# Calculated formation energy and volume per atom for crystals that contain gold

For 10 crystals that contain gold, the formation energy and volume per atom given below were obtained from r2SCAN calculations performed in GPAW.

```json
[
  {"crystal": "Cs2AuBiI6", "structure": "P4/mmm", "formation energy (eV/atom)": -1.03, "volume per atom (Å³)": 45.37},
  {"crystal": "Sc4Cu3Au", "structure": "Im-3m", "formation energy (eV/atom)": -0.44, "volume per atom (Å³)": 17.73},
  {"crystal": "InAuPd2", "structure": "P4_2/mmc", "formation energy (eV/atom)": -0.42, "volume per atom (Å³)": 16.88},
  {"crystal": "K2Au3", "structure": "Immm", "formation energy (eV/atom)": -0.38, "volume per atom (Å³)": 27.20},
  {"crystal": "TlAuPd2", "structure": "P4_2/mmc", "formation energy (eV/atom)": -0.18, "volume per atom (Å³)": 17.50},
  {"crystal": "CuAuSn2", "structure": "R3", "formation energy (eV/atom)": -0.06, "volume per atom (Å³)": 20.91},
  {"crystal": "Au4PbBi", "structure": "F-43m", "formation energy (eV/atom)": -0.03, "volume per atom (Å³)": 21.87},
  {"crystal": "InAg2Au", "structure": "P3m1", "formation energy (eV/atom)": -0.02, "volume per atom (Å³)": 18.82},
  {"crystal": "AuPt", "structure": "R-3m", "formation energy (eV/atom)": 0.03, "volume per atom (Å³)": 16.51},
  {"crystal": "Au3AsSe4", "structure": "I-42m", "formation energy (eV/atom)": 0.08, "volume per atom (Å³)": 25.77}
]
```

Among the entries, the largest volume per atom belongs to Cs2AuBiI6, at 45.37 Å³, and the smallest to AuPt, at 16.51 Å³. Sorting the crystals by formation energy does not produce any clear ordering in volume per atom.